Calculated minimum direct gap, Young's modulus, longitudinal speed of sound and maximum zone-centre phonon frequency without LO shift for crystals of space group C2/m that contain nitrogen

Using the unnamed code with PBE, we computed the minimum direct gap, Young's modulus, longitudinal speed of sound and maximum zone-centre phonon frequency without LO shift of 7 crystals of space group C2/m that contain nitrogen. The table gives the values.

| crystal | minimum direct gap (eV) | Young's modulus (GPa) | longitudinal speed of sound (km/s) | max. phonon at Γ, no LO shift (cm⁻¹) |
|---|---|---|---|---|
| Sc6AlN7 | 0.762 | 364.1 | 9.8 | 631.0 |
| Sc4AlN5 | 1.336 | 357.3 | 9.8 | 639.8 |
| Sc3AlN4 | 1.359 | 353.9 | 9.8 | 652.7 |
| YSc4AlN6 | 0.699 | 325.8 | 9.0 | 672.7 |
| Sc4InN5 | 1.371 | 318.1 | 8.4 | 580.9 |
| Sc4AlGaN6 | 0.981 | 313.4 | 8.9 | 658.6 |
| Ba2SiN2Cl2 | 2.998 | 33.5 | 3.7 | 1222.7 |

At the top of the range for Young's modulus was Sc6AlN7 with 364.1 GPa. At the bottom was Ba2SiN2Cl2 with 33.5 GPa. There was a general trend in the table for the longitudinal speed of sound to be higher when the Young's modulus was higher. An exception to this was found in Sc4InN5 compared with Sc4AlGaN6: 318.1 GPa against 313.4 GPa for the Young's modulus, which is higher for Sc4InN5, but 8.4 km/s against 8.9 km/s for the longitudinal speed of sound, which is lower for Sc4InN5.